### Calculated density and formation energy of crystals of space group P-6m2

Calculations with PET-OMat-S in UPET gave the density and formation energy of the 10 crystals of space group P-6m2 in this table. Only the mean atomic mass is taken from the formula. The calculations do not supply it.

```
crystal	density (g/cm³)	mean atomic mass (u)	formation energy (eV/atom)
PdPt5	19.15	180	0.038
Ni2HgPb	11.87	131	0.096
ZrVCo6Ge5	8.38	66	-0.297
Sr2AgAuBi2	8.08	150	-0.652
NdFeAuSi3	8.00	80	-0.277
Zr5C2N3	6.73	52	-0.922
Sc2Ni2I3N3	5.46	63	-0.019
Sc6BiSb	5.38	75	-0.399
Y8Bi3SbS6	5.36	92	-1.425
Sc2AlAs3	4.63	57	-0.842
```

- PdPt5 has the highest density in the table, 19.15 g/cm³. Sc2AlAs3 has the lowest density, 4.63 g/cm³.
- Crystals with a higher formation energy mostly have a higher density.
- Sc2Ni2I3N3 and Sr2AgAuBi2 go against it. Although the formation energy of Sc2Ni2I3N3 (-0.019 eV/atom) is higher than that of Sr2AgAuBi2 (-0.652 eV/atom), its density (5.46 g/cm³) is lower than the 8.08 g/cm³ of Sr2AgAuBi2.
- Split the table: 3 crystals contain scandium, with a mean density of 5.16 g/cm³. The others average 9.65 g/cm³.